Calculated values of transverse speed of sound, electron–phonon coupling constant and shear modulus for a set of crystals of the Cu3Au type

Here you will find 17 crystals of the Cu3Au type together with their transverse speed of sound, electron–phonon coupling constant and shear modulus. Every value comes from a PBEsol calculation run in the unnamed code.

| crystal | transverse speed of sound (km/s) | electron–phonon coupling λ | shear modulus (GPa) |
|---|---|---|---|
| TiNi3 | 3.64 | 0.093 | 109.36 |
| Ag3Pt | 1.74 | 0.133 | 40.56 |
| Ag3Au | 1.66 | 0.137 | 35.67 |
| AgAu3 | 1.33 | 0.158 | 30.23 |
| TaCo3 | 3.43 | 0.180 | 151.41 |
| TaRh3 | 3.44 | 0.225 | 169.59 |
| NbRh3 | 3.75 | 0.241 | 164.72 |
| YPt3 | 2.29 | 0.275 | 87.10 |
| Al3Rh | 3.12 | 0.316 | 52.34 |
| TiAl3 | 4.64 | 0.331 | 74.76 |
| ZrAl3 | 4.10 | 0.374 | 71.33 |
| InPt3 | 2.04 | 0.398 | 76.34 |
| LuIn3 | 1.75 | 0.462 | 28.50 |
| YIn3 | 2.01 | 0.473 | 30.63 |
| LaIn3 | 2.07 | 0.484 | 32.97 |
| AgMo3 | 3.03 | 0.499 | 97.85 |
| Ru3Mo | 3.85 | 0.748 | 178.16 |

For these crystals, transverse speed of sound and electron–phonon coupling constant vary largely independently of each other. For Ag3Pt and LuIn3 the transverse speed of sound is almost the same (1.74 km/s versus 1.75 km/s), yet the electron–phonon coupling constant of Ag3Pt is 0.133 and that of LuIn3 is 0.462.